The table lists the gap between filled and empty levels, maximum atomic spin moment and distance to the site's neighbours of 10 ruthenium-doped crystals, calculated with r2SCAN in the unnamed plane-wave code.

```
crystal     crystal structure                      defect  gap between filled and empty levels (eV)  max. spin moment of an atom (μB)  mean distance to neighbours (Å)
SnS2                    Fd-3m  Ru-doped, cell of 24 atoms                                     0.085                               1.3                           2.4022
ZrO2                   P2_1/c  Ru-doped, cell of 24 atoms                                     0.546                               1.2                           2.1497
GaN               zinc blende  Ru-doped, cell of 32 atoms                                     0.000                               0.5                           2.0154
ZnS                    P6_3mc  Ru-doped, cell of 32 atoms                                     0.000                               1.3                           2.3460
Al6Sb3AsP2               Pmm2  Ru-doped, cell of 48 atoms                                     0.353                               0.6                           2.5540
CdTe              zinc blende  Ru-doped, cell of 32 atoms                                     0.000                               1.5                           2.6311
CuSbS2                   Pnma  Ru-doped, cell of 32 atoms                                     0.142                               0.6                           2.3621
Al2O3                    R-3c  Ru-doped, cell of 70 atoms                                     0.921                               0.7                           2.0281
AlGa2InAs4                R3m  Ru-doped, cell of 48 atoms                                     0.000                               0.5                           2.3916
SnO2                 P4_2/mnm  Ru-doped, cell of 24 atoms                                     0.928                               1.3                           2.0074
```

- Knowing the distance to the site's neighbours of a crystal in this table does not allow a useful estimate of its maximum atomic spin moment.
- The distance to the site's neighbours hardly differs between Ru-doped GaN and Ru-doped SnO2, 2.0154 Å against 2.0074 Å, whereas the maximum atomic spin moment differs clearly, 0.5 μB against 1.3 μB.
- Averaged over the 3 crystals that contain aluminium, the maximum atomic spin moment is 0.6 μB, compared with 1.1 μB for the rest.